**Band gaps in a set of crystals that contain boron**

For 8 crystals that contain boron, the band gaps were obtained from PBE0 calculations carried out with PySCF, and the results are collected in the following table. Before the calculations, the structures were relaxed with r2SCAN. Unlike the other columns, the mean atomic mass is determined by the formula alone and was not calculated.

```
crystal          band gap (eV)  mean atomic mass (u)
AlBP2 (Pmn2_1)             2.0                  24.9
BN (wurtzite)              7.4                  12.4
AlBP2 (P-4m2)              2.2                  24.9
Al2BSb3 (I-4m2)            1.5                  71.7
BAs (wurtzite)             2.5                  42.9
GaB2As3 (P3m1)             1.6                  52.7
BP (wurtzite)              2.5                  20.9
B4PN3 (P-43m)              3.7                  14.5
```

As a rule, those crystals whose mean atomic mass is higher have a band gap that is smaller. Not every crystal fits. BAs has a higher mean atomic mass than AlBP2 (Pmn2_1) (42.9 u against 24.9 u), but a larger band gap (2.5 eV against 2.0 eV). The 3 crystals that contain aluminium have a mean band gap of 1.9 eV, compared with 3.5 eV for the others.